### The maximum atomic spin moment and degree of spin polarisation near the Fermi level of crystals that contain manganese

Calculated maximum atomic spin moment and degree of spin polarisation near the Fermi level are given for 7 crystals that contain manganese. The calculations were done with LDA (VWN) in FLEUR. A separate method, r2SCAN, was used earlier to relax the structures. The mean atomic mass was not calculated here. It is given by the chemical formula alone.

```
crystal   structure  max. spin moment of an atom (μB)  mean atomic mass (u)  degree of spin polarisation (%)
Mn2N          P-31m                               1.9                    41                               10
Mn5FeGe2       Amm2                               2.6                    59                                2
MnCo2Ge     Heusler                               2.9                    61                               87
CaMnO2       P4/mmm                               3.0                    32                               54
Mn5FeSn2       Amm2                               3.1                    71                               46
MnCoPt6      P4/mmm                               3.7                   161                               30
MnCoPd6      P4/mmm                               3.8                    94                               47
```

When the crystals are compared, a larger maximum atomic spin moment is usually matched by a higher mean atomic mass. Against this tendency, the mean atomic mass of CaMnO2 (32 u) is lower than that of Mn5FeGe2 (59 u), although CaMnO2 has a larger maximum atomic spin moment (3.0 μB against 2.6 μB). The crystals that contain cobalt number 3. A mean maximum atomic spin moment of 3.5 μB is found for them, against 2.6 μB for the rest. At the top of the range in maximum atomic spin moment stands MnCoPd6, with 3.8 μB. At the bottom stands Mn2N, with 1.9 μB.